We calculated the elastic constant C33 and shear modulus of 7 crystals that contain niobium with PET-OMat-S, using UPET 0.3.1, and collected the results in the table below.

```
crystal            C33 (GPa)  shear modulus (GPa)
NaNbO3 (R-3)           91.25                   37
Nb2Ru3N5 (R-3m)       317.71                   67
TaNbGa6 (P4/mmm)      246.46                   78
ZrTaNbN3 (P3m1)       334.29                   86
TiNbAl2Co4 (R-3m)     330.63                  107
Ta5NbN6 (P-62m)       637.20                  175
NbMoN2 (P-3m1)        713.58                  192
```

Of all entries, NbMoN2 has the highest elastic constant C33 (713.58 GPa) and NaNbO3 the lowest elastic constant C33 (91.25 GPa). Crystals with a higher elastic constant C33 tend to have a higher shear modulus as well. The tendency does not hold for Nb2Ru3N5 and TaNbGa6. With 317.71 GPa, Nb2Ru3N5 has a higher elastic constant C33 than TaNbGa6 (246.46 GPa), while its shear modulus, 67 GPa, is lower than that of TaNbGa6 (78 GPa). The 4 crystals that contain nitrogen have a mean elastic constant C33 of 500.70 GPa, the rest one of 222.78 GPa.